For this table we took 13 crystals of space group P-6m2 that contain nitrogen and ran r2SCAN calculations in VASP to get their density and mean nearest-neighbour distance.

```
crystal    density (g/cm³)  mean nearest-neighbour distance (Å)
ZrTiVN                 5.9                               2.3389
MgMoN2                 6.2                               2.1107
HfTi3AlN3              6.8                               2.2148
V5MoN6                 6.8                               2.0691
Nb2VN3                 7.6                               2.1704
Nb2MoCN2               8.2                               2.1954
TaCrMo2N4             10.2                               2.1341
TaNb2N3               10.4                               2.2271
HfMo2N3               10.8                               2.2079
Hf2NbVN4              10.9                               2.1812
VWN2                  11.6                               2.1171
Ta2VN3                12.4                               2.1638
WMoN2                 12.7                               2.1706
```

Of all the crystals, ZrTiVN had the largest mean nearest-neighbour distance, 2.3389 Å, and V5MoN6 had the smallest mean nearest-neighbour distance, 2.0691 Å. We looked for a link between density and mean nearest-neighbour distance and, for these crystals, did not find a clear one.